## Table of mean nearest-neighbour distance and formation energy for crystals of space group C2/m that contain cobalt

Using VASP at the PBEsol level, we calculated the mean nearest-neighbour distance and formation energy of 12 crystals of space group C2/m that contain cobalt. The results are tabulated below. The mean atomic mass is derived from the formula alone and is included for reference.

\begin{tabular}{lrrr}
\hline
crystal & mean atomic mass (u) & mean nearest-neighbour distance (Å) & formation energy (eV/atom) \\
\hline
CoNi5 & 58.73 & 2.440 & -0.0021 \\
CoNiSi4 & 38.33 & 2.293 & -0.5586 \\
Al7Co & 30.98 & 2.633 & -0.0848 \\
NbCoO4 & 35.97 & 1.843 & -2.0535 \\
Co5Pd3 & 76.74 & 2.507 & 0.0943 \\
Fe9CoPt2 & 79.31 & 2.453 & -0.0158 \\
Zn13Co & 64.92 & 2.523 & -0.0617 \\
CoGe & 65.78 & 2.366 & -0.2978 \\
Ta6MnCoC8 & 80.98 & 1.871 & -0.2571 \\
CoPd5 & 98.51 & 2.682 & 0.0302 \\
FeCo & 57.39 & 2.398 & 0.0100 \\
Co3RuSi8 & 41.88 & 2.306 & -0.5088 \\
\hline
\end{tabular}

The mean nearest-neighbour distance ranges from 1.843 Å for NbCoO4 to 2.682 Å for CoPd5. As a rule, though not in every case, the formation energy is higher where the mean nearest-neighbour distance is larger. For Al7Co and FeCo the pattern is reversed: Al7Co has the larger mean nearest-neighbour distance (2.633 Å vs 2.398 Å) but the lower formation energy (-0.0848 eV/atom vs 0.0100 eV/atom). For NbCoO4, the mean nearest-neighbour distance is 1.843 Å and the formation energy -2.0535 eV/atom. For Ta6MnCoC8, the figures are 1.871 Å and -0.2571 eV/atom, so a similar mean nearest-neighbour distance comes with a clearly different formation energy.